The table below lists the density, volume per atom and formation energy of 9 crystals that contain zirconium, as calculated with MACE-MPA-0+D3(BJ) in MACE 0.3.16. The mean atomic mass is not a result of the calculations but follows directly from the chemical formula.

| crystal | structure | density (g/cm³) | mean atomic mass (u) | volume per atom (Å³) | formation energy (eV/atom) |
|---|---|---|---|---|---|
| Sr4ZrHf2TiO12 | P4/m | 6.441 | 52 | 13.388 | -3.53 |
| Sr2ZrHfO6 | Fm-3m | 6.301 | 54 | 14.257 | -3.52 |
| Ba4ZrHfTi2O12 | Amm2 | 6.538 | 55 | 14.055 | -3.42 |
| ZrTiO4 | Pnc2 | 4.874 | 34 | 11.532 | -3.37 |
| BaZrAl2O6 | P4/mmm | 5.907 | 38 | 10.641 | -3.07 |
| SrZrO3 | I4/mcm | 5.321 | 45 | 14.159 | -3.48 |
| BaSrZr2O6 | I4mm | 5.613 | 50 | 14.893 | -3.45 |
| ZrHfSe2S2 | Cm | 5.905 | 82 | 23.048 | -1.52 |
| ZrHfO4 | Pmmn | 8.176 | 56 | 11.297 | -3.66 |

The highest density in the table is found for ZrHfO4, at 8.176 g/cm³, and the lowest density for ZrTiO4, at 4.874 g/cm³. Crystals with a higher mean atomic mass are generally found to have a higher density as well, although the trend is not followed in every case. The trend does not hold for ZrHfSe2S2 and Sr4ZrHf2TiO12: although ZrHfSe2S2 has the higher mean atomic mass of the two (82 u against 52 u), its density of 5.905 g/cm³ is lower than the 6.441 g/cm³ of Sr4ZrHf2TiO12. Although the atoms of ZrHfSe2S2 are heavier, ZrHfSe2S2 is the less dense of the two. This is explained by the volume per atom: 23.048 Å³ for ZrHfSe2S2 against 13.388 Å³ for Sr4ZrHf2TiO12. Since density is mean atomic mass divided by volume per atom, the larger volume more than makes up for the heavier atoms. The same is observed for BaSrZr2O6 relative to BaZrAl2O6: with 50 u against 38 u, the mean atomic mass of BaSrZr2O6 is higher, and yet its density is lower, at 5.613 g/cm³ compared with 5.907 g/cm³. It may be asked why BaSrZr2O6 is less dense than BaZrAl2O6 despite its heavier atoms. The answer lies in the volume per atom, which is 14.893 Å³ for BaSrZr2O6 and 10.641 Å³ for BaZrAl2O6. Density being mass per volume, the larger volume decides the comparison.